## Calculated values of formation energies for a set of crystals that contain tantalum

We ran PBE calculations in GPAW 26.7.0 for 12 crystals that contain tantalum, and the table shows the resulting formation energies. Unlike the other columns, the mean atomic mass is worked out from the formula alone.

```json
[
  {"crystal": "Sr2TiTaO6", "structure": "Fm-3m", "formation energy (eV/atom)": -3.0300, "mean atomic mass (u)": 50.0},
  {"crystal": "Ta2NbBiO10", "structure": "Pm", "formation energy (eV/atom)": -2.2119, "mean atomic mass (u)": 58.8},
  {"crystal": "TaRuO4", "structure": "P2_1/c", "formation energy (eV/atom)": -1.7660, "mean atomic mass (u)": 57.7},
  {"crystal": "TaVN2", "structure": "Pmm2", "formation energy (eV/atom)": -1.0797, "mean atomic mass (u)": 65.0},
  {"crystal": "Hf2TaNbC4", "structure": "Imma", "formation energy (eV/atom)": -0.8355, "mean atomic mass (u)": 84.9},
  {"crystal": "K2TaNbSe6", "structure": "Pmm2", "formation energy (eV/atom)": -0.8010, "mean atomic mass (u)": 82.6},
  {"crystal": "Ta2Nb2As3P", "structure": "P1", "formation energy (eV/atom)": -0.7070, "mean atomic mass (u)": 100.4},
  {"crystal": "Ta4AlTe8", "structure": "F-43m", "formation energy (eV/atom)": -0.3533, "mean atomic mass (u)": 136.3},
  {"crystal": "TaAsP", "structure": "P4/mmm", "formation energy (eV/atom)": -0.3530, "mean atomic mass (u)": 95.6},
  {"crystal": "Ta8Co3Ni", "structure": "P422", "formation energy (eV/atom)": -0.2570, "mean atomic mass (u)": 140.3},
  {"crystal": "TaWC2", "structure": "R-3m", "formation energy (eV/atom)": -0.2302, "mean atomic mass (u)": 97.2},
  {"crystal": "Ta3Co2Mo", "structure": "Fmm2", "formation energy (eV/atom)": -0.2001, "mean atomic mass (u)": 126.1}
]
```

The highest formation energy in this set belongs to Ta3Co2Mo (-0.2001 eV/atom). The lowest belongs to Sr2TiTaO6 (-3.0300 eV/atom). On the whole, mean atomic mass and formation energy rise together here: a higher mean atomic mass usually comes with a higher formation energy. An example that goes the other way: the mean atomic mass of Ta4AlTe8 (136.3 u) is higher than that of TaWC2 (97.2 u), and still Ta4AlTe8 has a lower formation energy, -0.3533 eV/atom compared with -0.2302 eV/atom. Ta2Nb2As3P likewise does not follow the tendency when set against TaAsP. With 100.4 u, its mean atomic mass is higher than the 95.6 u of TaAsP, while its formation energy is lower, at -0.7070 eV/atom compared with -0.3530 eV/atom. Of the crystals in the table, 3 contain oxygen. Their mean formation energy is -2.3360 eV/atom, while the rest average -0.5352 eV/atom.